**Point defects in crystals that contain tellurium: computed distance to the site's neighbours, change in volume per atom and gap between filled and empty levels**

I calculated the distance to the site's neighbours, change in volume per atom and gap between filled and empty levels of 6 point defects in crystals that contain tellurium with HSE06 in the unnamed plane-wave code. The results are in the table.

```json
[
  {"crystal": "Sc6TeO12", "crystal structure": "R-3", "defect": "In-doped, cell of 38 atoms", "mean distance to neighbours (Å)": 2.177, "change in volume (%)": 0.751, "gap between filled and empty levels (eV)": 5.3},
  {"crystal": "GaInTe2", "crystal structure": "I4/mcm", "defect": "6.25% S", "mean distance to neighbours (Å)": 2.297, "change in volume (%)": -1.022, "gap between filled and empty levels (eV)": 0.2},
  {"crystal": "GaHgSbTe", "crystal structure": "R3m", "defect": "25% Se", "mean distance to neighbours (Å)": 2.696, "change in volume (%)": -1.994, "gap between filled and empty levels (eV)": 0.3},
  {"crystal": "GaCuTe2", "crystal structure": "I-42d", "defect": "10% Ag", "mean distance to neighbours (Å)": 2.753, "change in volume (%)": 1.132, "gap between filled and empty levels (eV)": 1.3},
  {"crystal": "AgInTe2", "crystal structure": "I-42d", "defect": "I-doped, cell of 32 atoms", "mean distance to neighbours (Å)": 3.056, "change in volume (%)": 1.759, "gap between filled and empty levels (eV)": 0.0},
  {"crystal": "SnTe", "crystal structure": "rock salt", "defect": "I-doped, cell of 32 atoms", "mean distance to neighbours (Å)": 3.311, "change in volume (%)": 0.868, "gap between filled and empty levels (eV)": 0.0}
]
```

Crystals with a larger gap between filled and empty levels mostly have a smaller distance to the site's neighbours, though not without exceptions. Not every pair follows the tendency. GaCuTe2 with 10% Ag has a larger gap between filled and empty levels than GaInTe2 with 6.25% S (1.3 eV against 0.2 eV), yet its distance to the site's neighbours of 2.753 Å is larger than the 2.297 Å of GaInTe2 with 6.25% S.